Listed here are the mean nearest-neighbour distance and surface energy of 7 films with (001) faces, as obtained from SevenNet-0 calculations run in SevenNet.

```
crystal,crystal structure,film,mean nearest-neighbour distance (Å),surface energy (J/m²)
CoRh(001),C2/m,3.9 Å,2.461,1.8
PtIrSi2(001),P2_1/m,18.1 Å,2.412,0.9
Ni2SiGe(001),P2_1/m,17.0 Å,2.326,1.0
Hf3C2N(001),Immm,4.8 Å,2.268,3.5
MnS2(001),Pa-3,10.9 Å,2.232,0.6
HfTiN2(001),Pmmn,18.7 Å,2.151,2.4
GeO2(001),Pbcn,7.3 Å,1.797,1.1
```

No crystal in the table exceeds the surface energy of Hf3C2N(001), which is 3.5 J/m², and none falls below that of MnS2(001), which is 0.6 J/m². In this table, the mean nearest-neighbour distance and the surface energy show no clear relation.